Table of band gap, ionisation energy and electron affinity for films with (110) faces

For 9 films with (110) faces, the band gap, ionisation energy and electron affinity were calculated with LDA, using CP2K, and the results are collected in the table. Before these calculations, the crystal structures had been relaxed with PBE.

| crystal | crystal structure | film | band gap (eV) | ionisation energy (eV) | electron affinity (eV) |
|---|---|---|---|---|---|
| NaAlAsI(110) | Fmmm | 8.8 Å | 0.594 | 4.5 | 3.91 |
| InN(110) | zinc blende | 7.1 Å | 0.595 | 5.6 | 5.05 |
| K2NaCl3(110) | I4/mmm | 9.3 Å | 4.564 | 6.5 | 1.89 |
| SiGe(110) | zinc blende | 4.0 Å, H-capped | 2.186 | 4.9 | 2.72 |
| Na4H3F(110) | P4/mmm | 9.6 Å | 3.450 | 4.6 | 1.15 |
| BN(110) | zinc blende | 16.7 Å | 2.438 | 7.1 | 4.66 |
| CsTlICl(110) | P4mm | 7.0 Å | 3.195 | 5.2 | 2.04 |
| ZnO(110) | zinc blende | 6.5 Å | 1.338 | 6.4 | 5.09 |
| SiC(110) | zinc blende | 15.5 Å, H-capped | 1.708 | 5.0 | 3.32 |

Crystals with a larger electron affinity tend to have a smaller band gap. Compare BN(110) with SiC(110): although BN(110) has the larger electron affinity, 4.66 eV as opposed to 3.32 eV, its band gap (2.438 eV) is larger than that of SiC(110) (1.708 eV). In the band gap column, the top value is found for K2NaCl3(110) and the bottom value for NaAlAsI(110), 4.564 eV and 0.594 eV respectively.